The table below gives the elastic constant C11, elastic constant C12 and Debye temperature of 7 crystals that contain fluorine, all calculated with PET-MAD-S 1.6 in UPET 0.3.1.

```
crystal  structure  C11 (GPa)  C12 (GPa)  elastic Debye temperature (K)
CsGeI2F     P4/mmm      51.67          7                            180
CaIF        P4/nmm      83.53         13                            246
K2PdF4      P4/mmm      49.99         13                            251
KAlF4        I-4m2      49.04         26                            279
H4NF        P6_3mc      41.02         31                            353
NaYF4         R-3m     142.01         47                            429
NaF      rock salt     118.87         21                            495
```

There is a general tendency for the elastic constant C12 to be higher in crystals with a higher Debye temperature. One exception is NaF: its Debye temperature of 495 K is higher than the 353 K of H4NF, but its elastic constant C12, 21 GPa, is lower than that of H4NF, 31 GPa. No crystal in the table exceeds the Debye temperature of NaF, which is 495 K, and none falls below that of CsGeI2F, which is 180 K.